We calculated lattice parameter b, effective hole mass and lattice parameter a for 7 crystals of space group P1 that contain phosphorus with PBE, running the unnamed code. The values follow.

```
crystal        b (Å)  hole mass (mₑ)  a (Å)
Al2In4As5P      7.32             0.1   7.32
Al7Sb3As3P      7.23             0.2   7.22
Al2GaIn3P6      7.01             0.2   7.01
Al2Ga3InP6      6.83             0.2   6.83
Al5InSbAs3P2    7.08             0.3   6.73
Mg2Zn2Si4P5N3   6.25             0.8   5.64
Mg2Zn2Si4P3N5   6.00             1.9   5.36
```

Of all entries, Al2In4As5P has the largest lattice parameter a (7.32 Å) and Mg2Zn2Si4P3N5 the smallest (5.36 Å). Effective hole mass and lattice parameter a tend to move in opposite directions in this table. Averaged over the 4 crystals that contain indium, the lattice parameter a is 6.97 Å, against 6.07 Å for the rest.